# Results for crystals that contain aluminium: effective electron mass, minimum direct gap and effective hole mass

Here we summarize PBE calculations in SIESTA 5.4.2 of the effective electron mass, minimum direct gap and effective hole mass for 19 crystals that contain aluminium. We took the structures as relaxed with PBEsol and did not relax them again. Unlike the other columns, the mean atomic mass is taken from the formula rather than calculated.

\begin{tabular}{lrrrr}
\hline
crystal & mean atomic mass (u) & electron mass (mₑ) & minimum direct gap (eV) & hole mass (mₑ) \\
\hline
AlInCdO4 (R3m) & 45.46 & 0.22 & 1.157 & 2.7 \\
LaAl2BiO6 (R32) & 49.78 & 0.32 & 2.770 & 1.8 \\
AlTlF4 (I4/mcm) & 51.23 & 0.54 & 4.227 & 1.3 \\
BaTiAl2O6 (R32) & 33.52 & 1.04 & 1.669 & 1.0 \\
YScAl2O6 (R32) & 28.38 & 3.02 & 4.094 & 0.9 \\
Al4InN5 (R-3m) & 29.28 & 0.49 & 3.371 & 0.8 \\
Al2S3 (R-3c) & 30.03 & 0.46 & 2.757 & 0.7 \\
Y2Al2InN5 (R3m) & 41.66 & 0.37 & 1.314 & 0.6 \\
Y2AlIn2N5 (R-3m) & 50.45 & 0.38 & 1.650 & 0.6 \\
Al5In3N8 (Cm) & 36.96 & 0.23 & 1.814 & 0.6 \\
Sc2Al2InN5 (C2/m) & 32.87 & 0.55 & 2.006 & 0.6 \\
YSc2Al3N6 (Cm) & 28.65 & 0.34 & 1.215 & 0.6 \\
Sc3Al2InN6 (P3m1) & 32.31 & 0.41 & 1.388 & 0.5 \\
MgAl2Se2S2 (I4\_1md) & 42.90 & 0.36 & 1.927 & 0.5 \\
Y2Al3N5 (R-3m) & 32.88 & 0.35 & 1.544 & 0.4 \\
Al5B2P7 (Imm2) & 26.67 & 0.35 & 0.886 & 0.3 \\
YSc2AlN4 (I-4m2) & 32.73 & 0.21 & 0.368 & 0.3 \\
Al3Ga2As4P (I-4m2) & 55.11 & 0.16 & 1.325 & 0.2 \\
AlGa4SbAs4 (Cm) & 72.73 & 0.04 & 0.504 & 0.1 \\
\hline
\end{tabular}

The minimum direct gap is largest for AlTlF4, with 4.227 eV, and smallest for YSc2AlN4, with 0.368 eV. Crystals with a larger effective electron mass mostly have a larger minimum direct gap as well, though the trend is not strict. The trend does not hold for Sc3Al2InN6 and LaAl2BiO6. With 0.41 mₑ against 0.32 mₑ, Sc3Al2InN6 has the larger effective electron mass, and still its minimum direct gap, at 1.388 eV, is smaller than that of LaAl2BiO6, at 2.770 eV. For AlTlF4 and Sc2Al2InN5, the effective electron mass hardly differs (0.54 mₑ against 0.55 mₑ), whereas the minimum direct gap does (4.227 eV against 2.006 eV). Not every crystal here is known to be makeable. Calculations like these cannot show that, and some of the crystals exist only on paper.